Calculated formation energy, lattice parameter c and maximum atomic spin moment of crystals of space group I-42m that contain fluorine

The table lists the formation energy, lattice parameter c and maximum atomic spin moment of 10 crystals of space group I-42m that contain fluorine. All values were calculated with PBE+U in VASP.

```
crystal	formation energy (eV/atom)	c (Å)	max. spin moment of an atom (μB)
Zn3Fe4O6F6	-1.76	8.23	4.1
NaFe3F10	-2.55	10.62	4.4
RbFe3F10	-2.54	10.81	4.4
ScMn2F8	-3.30	10.82	4.3
ScNi2F8	-2.79	10.91	1.9
LuCo2F8	-3.03	11.06	3.1
LuNi2F8	-2.90	11.06	2.0
YCo2F8	-3.02	11.31	3.1
LaMn2F8	-3.41	11.91	4.3
LaCo2F8	-3.03	12.02	3.1
```

Crystals with a higher formation energy mostly have a smaller lattice parameter c. An exception is YCo2F8. Its formation energy of −3.02 eV/atom is higher than the −3.30 eV/atom of ScMn2F8. Its lattice parameter c of 11.31 Å is larger than the 10.82 Å of ScMn2F8.